## Calculated density of states near the Fermi level and defect formation energy of point defects in crystals that contain germanium

For 17 point defects in crystals that contain germanium, the density of states near the Fermi level and defect formation energy were calculated with LDA using VASP 6.6.1. The results are given in the table below.

| crystal | crystal structure | defect | DOS within 0.4 eV of the Fermi level (states/eV per atom) | defect formation energy (eV) |
|---|---|---|---|---|
| Y2Ti2SiGe | P4mm | Si vacancy, cell of 23 atoms | 1.11 | 3.475 |
| Sc4Co7Ge6 | Im-3m | Sc vacancy, cell of 33 atoms | 0.71 | 4.216 |
| Si4GeC | Imm2 | C vacancy, cell of 29 atoms | 0.18 | -0.159 |
| Si4GeSn3 | P-43m | Si vacancy, cell of 31 atoms | 0.22 | 1.698 |
| SiGe7Sn4 | P3m1 | Si-on-Ge antisite (site 7 of 7), cell of 36 atoms | 0.15 | 0.153 |
| Pt6SiGe2 | P-62m | Pt-on-Ge antisite, cell of 27 atoms | 0.40 | 1.859 |
| Si5Ge2C3 | R3m | C-on-Si antisite (site 5 of 5), cell of 30 atoms | 0.22 | 4.223 |
| Si7Ge6C | Cm | Ge vacancy (site 2 of 6), cell of 27 atoms | 0.20 | 2.426 |
| Si2GeC | R3m | Li interstitial, cell of 33 atoms | 0.24 | 0.993 |
| SiGe2Sn | R3m | Ge-on-Si antisite (site 1 of 2), cell of 32 atoms | 0.09 | -0.105 |
| Co2NiGe2 | P3m1 | Co vacancy (next to 3 Co, 6 Ge and 2 Ni), cell of 29 atoms | 0.87 | 1.016 |
| Ge3Sn | P3m1 | Ge vacancy (next to 4 Ge), cell of 35 atoms | 0.20 | 1.046 |
| Nb5Ge3 | I4/mcm | Ge vacancy (10-fold site), cell of 31 atoms | 0.48 | 3.176 |
| MoSiGe | I4mm | Mo-on-Ge antisite, cell of 27 atoms | 0.35 | 3.025 |
| Ge3C | P3m1 | Ge vacancy (next to 1 C), cell of 35 atoms | 0.17 | -0.584 |
| Si3Ge2C | I-4m2 | Ge-on-Si antisite (next to 2 C), cell of 30 atoms | 0.13 | 0.333 |
| Ge7C | P-43m | Ge vacancy (next to 4 Ge), cell of 31 atoms | 0.28 | 1.589 |

In most cases, a higher density of states near the Fermi level was accompanied by a higher defect formation energy. Compared with the C-on-Si antisite in Si5Ge2C3, the Co vacancy in Co2NiGe2 had a higher density of states near the Fermi level (0.87 states/eV per atom against 0.22 states/eV per atom) but a lower defect formation energy (1.016 eV against 4.223 eV), contrary to the trend.

Each defect was neutral, and its energy was computed for atoms exchanged with the pure elements.